Ionisation energy, net spin moment per atom and band gap for a set of sheets that contain nickel

Using VASP with rev-vdW-DF2, the ionisation energy, net spin moment per atom and band gap were calculated for 12 sheets that contain nickel, and the table below gives the values.

| crystal | form | ionisation energy (eV) | net moment per atom (μB) | band gap (eV) |
|---|---|---|---|---|
| V2NiO6 | single layer | 6.54 | 0.222 | 0.92 |
| Ni2BrCl3 | 2 layers | 6.35 | 0.667 | 0.64 |
| NiCl2 | 2 layers | 6.64 | 0.667 | 0.89 |
| NiH2O2 | single layer | 2.56 | 0.400 | 0.68 |
| NiI2 | single layer | 5.28 | 0.667 | 0.16 |
| NiCl2O8 | single layer | 8.11 | 0.182 | 1.47 |
| NiPO3 | 2 layers | 7.29 | 0.400 | 0.67 |
| NiPbI4 | single layer | 5.87 | 0.333 | 0.55 |
| CdNi2Br6 | 2 layers | 6.29 | 0.444 | 0.75 |
| MnNi2Cl6 | 2 layers | 6.27 | 1.000 | 0.47 |
| TiNiCl6 | single layer | 7.02 | 0.250 | 1.22 |
| NiSnBr6 | single layer | 6.53 | 0.250 | 1.13 |

NiCl2O8 has the largest band gap in the table, 1.47 eV, and NiI2 the smallest band gap, 0.16 eV. In most cases, a crystal with a larger net spin moment per atom has a smaller band gap. Against this trend, NiCl2 has a larger net spin moment per atom than NiPbI4 (0.667 μB and 0.333 μB), but a band gap that is larger, 0.89 eV as opposed to 0.55 eV.